This table holds calculated density of states near the Fermi level and Fermi velocity for 7 crystals of the CsCl type. The method is PBEsol+SOC, and the program is FLEUR MaX-R8.1. Before these calculations, the structures had been relaxed with r2SCAN. The mean atomic mass is read off the formula. It is not an output of the calculations.

| crystal | DOS within 0.2 eV of the Fermi level (states/eV per atom) | mean atomic mass (u) | mean Fermi velocity (×10⁵ m/s) |
|---|---|---|---|
| CdO | 0.3 | 64.2 | 1.572 |
| ZnO | 0.3 | 40.7 | 1.486 |
| YCd | 1.1 | 100.7 | 3.110 |
| AuSn | 0.4 | 157.8 | 12.133 |
| YAg | 0.7 | 98.4 | 5.362 |
| CuPd | 1.0 | 85.0 | 3.033 |
| HgO | 0.5 | 108.3 | 1.818 |

The Fermi velocity ranges from 1.486 ×10⁵ m/s for ZnO up to 12.133 ×10⁵ m/s for AuSn. Crystals with a higher Fermi velocity mostly have a higher mean atomic mass too. HgO and YAg are one counterexample. The Fermi velocity of YAg (5.362 ×10⁵ m/s) is higher than that of HgO (1.818 ×10⁵ m/s), but the mean atomic mass of YAg (98.4 u) is lower than that of HgO (108.3 u).